The density and bulk modulus in this table came from PET-OMat-S calculations run in UPET 0.3.1, one for each of the 16 crystals that contain nitrogen.

```
crystal     structure  density (g/cm³)  bulk modulus (GPa)
Al4Ga4AsN7         Pm              4.7               149.8
YScAlN3          Pmmm              4.8               184.3
Sc4Al3InN8       C2/m              4.8               199.2
Sc6GaInN8        Immm              5.1               190.6
ZnSiN2           R-3m              5.7               220.7
NbAlCN         P4/mmm              5.8               243.7
Sc2Ga2InN5       R-3m              6.2               186.4
GaInN2         Pmn2_1              6.4               137.9
ScAlIn2N4        Fmmm              6.4               175.8
TiNb2N3          P2/m              7.2               270.1
Ti4WCN4          P3m1              7.3               266.0
Nb2Ru3N5         R-3m              9.1               286.5
Ta3Nb3PN5          C2             10.7               284.8
HfCrN2           Pmm2             10.7               229.9
Hf4TiCrN6        Cmmm             11.2               244.9
Ta4CN             P-3             15.1               272.8
```

There was a rough trend: a higher density tended to come with a higher bulk modulus. An exception we marked was GaInN2. Its density of 6.4 g/cm³ was higher than the 4.8 g/cm³ of Sc4Al3InN8, but its bulk modulus of 137.9 GPa came out lower than the 199.2 GPa of Sc4Al3InN8.

Looking down the density column, Ta4CN came out on top with 15.1 g/cm³, while Al4Ga4AsN7 was at the other end with 4.7 g/cm³. The 5 crystals that contain aluminium had a mean density of 5.3 g/cm³, compared with 8.6 g/cm³ for the others.